### Antimony-doped crystals: distance to the site's neighbours and change in volume per atom

We collect here the distance to the site's neighbours and change in volume per atom of 10 antimony-doped crystals. PBE+D3(BJ) calculations in VASP provide every value.

```
crystal	crystal structure	defect	mean distance to neighbours (Å)	change in volume (%)
WMoO4	P-6m2	Sb-doped, cell of 24 atoms	2.2001	3.0
ZrHfTi2S8	P2/m	Sb-doped, cell of 24 atoms	2.5621	3.5
WSeS	P-6m2	Sb-doped, cell of 36 atoms	2.7088	2.0
WMoSe2S2	R3m	Sb-doped, cell of 24 atoms	2.7185	1.1
Mo2Se3S	P3m1	Sb-doped, cell of 36 atoms	2.7272	1.0
In2TeSe	R3m	Sb-doped, cell of 28 atoms	2.8243	0.6
Hf2TeSe3	P3m1	Sb-doped, cell of 24 atoms	2.8871	0.1
HfSe2	CdI2 type	Sb-doped, −3% biaxial strain in the (0001) plane, cell of 27 atoms	2.8952	-0.2
Bi3Se4	R-3m	Sb-doped, cell of 28 atoms	2.9154	-0.6
SnSeS	P3m1	Sb-doped, +0.75% biaxial strain in the (0001) plane, cell of 27 atoms	2.9516	-0.2
```

At the top of the range in distance to the site's neighbours stands Sb-doped SnSeS with 2.9516 Å. At the bottom stands Sb-doped WMoO4 with 2.2001 Å. On the whole, the change in volume per atom falls as the distance to the site's neighbours rises: where the distance to the site's neighbours is larger, the change in volume per atom is mostly smaller.

Sb-doped ZrHfTi2S8 and Sb-doped WMoO4 run against this trend: Sb-doped ZrHfTi2S8 has the larger distance to the site's neighbours (2.5621 Å against 2.2001 Å), yet its change in volume per atom is larger, 3.5 % against 3.0 %. Averaged over the 3 crystals that contain tungsten, the distance to the site's neighbours comes to 2.5425 Å, compared with 2.8233 Å for the rest.